# Crystals of two elements: maximum zone-centre phonon frequency without LO shift and volume per atom from calculation

Listed here are 7 crystals of two elements together with their maximum zone-centre phonon frequency without LO shift and volume per atom, which were obtained from PBEsol+D3(BJ)-ATM calculations in the unnamed code. Unlike the other columns, the mean atomic mass comes from the formula alone, not from the calculations.

| crystal | structure | max. phonon at Γ, no LO shift (cm⁻¹) | mean atomic mass (u) | volume per atom (Å³) |
|---|---|---|---|---|
| MgCl2 | rutile | 322 | 31.7 | 21.02 |
| MgH2 | rutile | 1516 | 8.8 | 9.75 |
| AlCu | WC type | 333 | 45.3 | 12.78 |
| MgF2 | rutile | 511 | 20.8 | 10.82 |
| MgS | rock salt | 264 | 28.2 | 16.85 |
| HgSe | zinc blende | 133 | 139.8 | 28.04 |
| MgBr2 | rutile | 285 | 61.4 | 25.39 |

In most cases, a larger volume per atom goes together with a lower maximum zone-centre phonon frequency without LO shift. Compared with MgS, MgCl2 has a larger volume per atom (21.02 Å³ vs. 16.85 Å³) and still a higher maximum zone-centre phonon frequency without LO shift (322 cm⁻¹ vs. 264 cm⁻¹), contrary to the trend. The lowest maximum zone-centre phonon frequency without LO shift is found for HgSe (133 cm⁻¹), the highest maximum zone-centre phonon frequency without LO shift for MgH2 (1516 cm⁻¹). Each step down the group in MgF2 511 cm⁻¹, MgCl2 322 cm⁻¹, MgBr2 285 cm⁻¹ is accompanied by a decrease in the maximum zone-centre phonon frequency without LO shift.